Films with (001) faces, calculated mean nearest-neighbour distance, electron affinity and minimum direct gap

The following mean nearest-neighbour distance, electron affinity and minimum direct gap values were obtained from Quantum ESPRESSO 7.5 calculations with PBE. The set comprised 10 films with (001) faces.

```
crystal       crystal structure                    film  mean nearest-neighbour distance (Å)  electron affinity (eV)  minimum direct gap (eV)
GeO2(001)              P4_12_12                  11.0 Å                               1.7398                    6.04                     2.06
Ga2O3(001)                 C2/m                   5.7 Å                               1.8533                    5.47                     1.32
Si5S2O8(001)                  –   9 Å, S at the surface                               1.6677                    4.17                     2.93
LuNbO4(001)                P2/c                   7.8 Å                               1.9350                    3.93                     3.39
Hg(001)                     bcc                   5.7 Å                               3.5083                    3.90                     2.06
TiO2(001)                     –   9 Å, O at the surface                               1.8051                    3.89                     2.52
BaAgO2(001)                   –  9 Å, Ba at the surface                               2.2087                    3.32                     0.89
ZrHfO4(001)              P2_1/c                   5.4 Å                               1.9725                    3.16                     3.51
PbF2(001)                  Pnma                   3.9 Å                               2.3231                    2.41                     4.47
NaBr(001)             rock salt                  15.1 Å                               2.9882                    2.25                     4.14
```

Hg(001) came out with the largest mean nearest-neighbour distance, 3.5083 Å. At the other end, Si5S2O8(001) gave 1.6677 Å. In most cases, the crystals with the larger mean nearest-neighbour distance showed the smaller electron affinity. Against the tendency, Hg(001) shows a larger mean nearest-neighbour distance than ZrHfO4(001) (3.5083 Å vs. 1.9725 Å), while its electron affinity is larger (3.90 eV vs. 3.16 eV). Comparing LuNbO4(001) with TiO2(001) gave one more exception. For LuNbO4(001), the mean nearest-neighbour distance was larger (1.9350 Å as opposed to 1.8051 Å), whereas the electron affinity was larger (3.93 eV as opposed to 3.89 eV).